Worked example with crystals that contain oxygen and their volume per atom and maximum atomic spin moment

In this example we computed the volume per atom and maximum atomic spin moment of 12 crystals that contain oxygen. Every calculation used PBE and was run in Quantum ESPRESSO 7.5.

| crystal | volume per atom (Å³) | max. spin moment of an atom (μB) |
|---|---|---|
| Co2CuO4 (spinel) | 9.551 | 0.28 |
| LiMnO2 (R3m) | 9.678 | 3.34 |
| Al2CuO4 (spinel) | 9.739 | 0.63 |
| Ti3AlO6 (R3) | 10.207 | 0.77 |
| Y2AlFeO6 (Fm-3m) | 10.322 | 0.81 |
| CoRh2O4 (spinel) | 11.186 | 2.25 |
| LaV2AgO6 (P4/mmm) | 11.405 | 0.76 |
| LiMnPO4 (R-3) | 12.215 | 4.10 |
| NbCu2BiO6 (R-3) | 13.150 | 0.52 |
| ZnCd2CuO4 (P3m1) | 14.391 | 0.40 |
| Ba2LaRuO6 (R-3) | 16.022 | 1.55 |
| Ba2MnHgO4 (P4/mmm) | 19.625 | 2.37 |

In this set of crystals, the volume per atom told us little about the maximum atomic spin moment. We saw no clear pattern between them. The 3 crystals that contain aluminium had a mean volume per atom of 10.089 Å³. For the other crystals the mean was 13.025 Å³. These results did not show whether each of the crystals can be made in practice, and some of them exist only on paper.